# Crystals that contain zinc: formation energy and band gap

We look at 10 crystals that contain zinc. Their formation energy and band gap were calculated with PBE. The code was VASP 6.6.1.

| crystal | structure | formation energy (eV/atom) | band gap (eV) |
|---|---|---|---|
| Mg2Zn3Cd2Te7 | R3m | −0.56 | 0.813 |
| ZnIn2Ge | Cmcm | 0.12 | 0.000 |
| ZnHgPb6S8 | P2/m | −0.46 | 1.044 |
| ZnSn2S3 | P3m1 | −0.43 | 0.985 |
| LaZnSbSe | P4/nmm | −0.95 | 0.000 |
| Na2TaZnO4 | P-6m2 | −1.82 | 0.000 |
| MgZn4Se4S | R3m | −0.82 | 1.353 |
| Sc2ZnPbO6 | P-6m2 | −2.10 | 0.000 |
| Li4Mg2ZnCdAg8 | P2/m | −0.21 | 0.000 |
| Y2ZrZnO6 | P2_1/c | −3.08 | 2.810 |

Formation energy does not tell us much about band gap here. There is no clear pattern. Group the crystals. 3 of them contain oxygen, with a mean formation energy of −2.33 eV/atom. The others give a mean of −0.47 eV/atom.

Measured band gaps are usually larger than those from PBE.